Here we look at 6 crystals of four elements. Their density, volume per atom and density of states near the Fermi level were calculated with PBEsol, using SIESTA 5.4.2, and are given in the table. The mean atomic mass in the table is not a calculated result, since it follows directly from the formula.

| crystal | structure | density (g/cm³) | volume per atom (Å³) | DOS within 0.2 eV of the Fermi level (states/eV per atom) | mean atomic mass (u) |
|---|---|---|---|---|---|
| TiTaCN | R3m | 10.313 | 10.258 | 0.3 | 63.71 |
| Al2RuBiO6 | R3 | 7.261 | 10.520 | 0.4 | 46.00 |
| Ba2FeHgO4 | P4/mmm | 7.217 | 17.116 | 0.2 | 74.39 |
| NbMoSiC | R3m | 7.076 | 13.432 | 0.9 | 57.24 |
| Ga2InSbN2 | Imm2 | 6.482 | 17.250 | 0.2 | 67.34 |
| ZrNi3Si3Ge | Pm | 6.297 | 13.983 | 0.4 | 53.02 |

The largest volume per atom we found belongs to Ga2InSbN2, at 17.250 Å³. The smallest belongs to TiTaCN, at 10.258 Å³. Most of the time, the crystals whose volume per atom is larger are the ones whose density is lower. Ba2FeHgO4 and NbMoSiC depart from this pattern. The volume per atom is larger for Ba2FeHgO4 (17.116 Å³) than for NbMoSiC (13.432 Å³), yet the density of Ba2FeHgO4, at 7.217 g/cm³, is higher than the 7.076 g/cm³ found for NbMoSiC.